Maximum zone-centre phonon frequency without LO shift and volume per atom across crystals with the half-Heusler structure that contain silicon

We calculated the maximum zone-centre phonon frequency without LO shift and volume per atom of 7 crystals with the half-Heusler structure that contain silicon. The method was SevenNet-l3i5, and the runs were done in SevenNet. The mean atomic mass is given by the composition. The calculations do not produce it.

| crystal | max. phonon at Γ, no LO shift (cm⁻¹) | volume per atom (Å³) | mean atomic mass (u) |
|---|---|---|---|
| NiMoSi | 412 | 14.614 | 60.9 |
| HfNiSi | 277 | 16.349 | 88.4 |
| HfCoSi | 287 | 16.196 | 88.5 |
| ZnPtSi | 185 | 16.956 | 96.2 |
| CdPtSi | 170 | 19.460 | 111.9 |
| HgPtSi | 130 | 19.634 | 141.3 |
| PtSiPb | 132 | 21.880 | 143.5 |

The volume per atom and the maximum zone-centre phonon frequency without LO shift tend to go opposite ways. A larger volume per atom usually comes with a lower maximum zone-centre phonon frequency without LO shift. There can be exceptions. PtSiPb and HgPtSi break the pattern. The volume per atom of PtSiPb is larger: 21.880 Å³ against 19.634 Å³. But its maximum zone-centre phonon frequency without LO shift is higher: 132 cm⁻¹ against 130 cm⁻¹. In the table, PtSiPb has the largest volume per atom. That value is 21.880 Å³. At the other end sits NiMoSi, with 14.614 Å³.